Here we collect the band gap and effective electron mass of 12 crystals that contain lead. The values come from calculations with PBEsol, run in VASP 6.6.1. The mean atomic mass is not a calculated result. It follows from the formula.

| crystal | structure | mean atomic mass (u) | band gap (eV) | electron mass (mₑ) |
|---|---|---|---|---|
| Hg2PbTe2Se | Imm2 | 157 | 0.313 | 0.19 |
| Pb5TeS4 | I-4m2 | 129 | 0.384 | 0.65 |
| Ba2WPbO6 | I4/m | 76 | 1.954 | 0.66 |
| HgPb3Te4 | R3m | 167 | 0.359 | 0.11 |
| CsKPb2Br6 | P4/mmm | 107 | 1.448 | 0.20 |
| Zn2GePbO6 | R3 | 51 | 0.321 | 0.15 |
| Sn2Pb3O7 | Cmcm | 81 | 2.033 | 0.77 |
| ScPbSe2I | I-4m2 | 107 | 0.879 | 0.24 |
| ZnPbTe2 | R3m | 132 | 0.397 | 0.38 |
| Cs4Sn3PbCl12 | Im-3m | 76 | 0.825 | 0.17 |
| PbSbAsO6 | P312 | 56 | 1.967 | 0.36 |
| Cs2GePbO4 | C2 | 76 | 2.471 | 1.23 |

The band gap tends to follow the effective electron mass. When the effective electron mass is larger, the band gap is mostly larger. Pb5TeS4 and CsKPb2Br6 break the pattern. The effective electron mass is 0.65 mₑ for Pb5TeS4 and 0.20 mₑ for CsKPb2Br6. The band gap is 0.384 eV for Pb5TeS4 and 1.448 eV for CsKPb2Br6, so that of Pb5TeS4 is smaller. Hg2PbTe2Se and HgPb3Te4 are another exception. Hg2PbTe2Se has the larger effective electron mass, with 0.19 mₑ against 0.11 mₑ. Yet its band gap is smaller than that of HgPb3Te4, with 0.313 eV against 0.359 eV. Of all crystals here, Cs2GePbO4 has the largest band gap, with 2.471 eV. At the other end is Hg2PbTe2Se, with 0.313 eV.

PBEsol usually gives band gaps that are smaller than measured.